## Defect formation energy and gap between filled and empty levels of point defects in crystals that contain carbon from calculation

The table below lists the defect formation energy and gap between filled and empty levels of 10 point defects in crystals that contain carbon, calculated at the PBEsol level with Quantum ESPRESSO 7.5.

```
crystal	crystal structure	defect	defect formation energy (eV)	gap between filled and empty levels (eV)
CsRbB2C14	Imm2	B vacancy, cell of 35 atoms	6.81	1.033
CdCO3	R-3c	O vacancy, cell of 29 atoms	4.35	2.558
Si5SnC6	P3m1	C vacancy (site 4 of 6), cell of 47 atoms	3.56	0.000
SiPbC2	P3m1	C vacancy (site 4 of 6), cell of 35 atoms	2.84	0.000
ScAlCO	P6_3mc	C vacancy, cell of 31 atoms	2.56	0.000
Si5Sn2C	Cmm2	Si vacancy (site 2 of 3), cell of 31 atoms	0.84	0.000
Si5GeSnC5	Cm	Ge-on-Si antisite (next to 3 C and 1 Ge), cell of 36 atoms	0.76	0.029
AlInTeC	R3m	C vacancy, cell of 27 atoms	-0.18	0.000
Al2TeC	R3m	H interstitial, cell of 29 atoms	-0.20	0.000
SiGeSn2C4	P-4m2	Si-on-Ge antisite, cell of 32 atoms	-1.15	1.168
```

Of all entries, the B vacancy in CsRbB2C14 shows the highest defect formation energy, 6.81 eV, and the Si-on-Ge antisite in SiGeSn2C4 the lowest, -1.15 eV. Within this table, the gap between filled and empty levels and the defect formation energy show no clear relation to each other.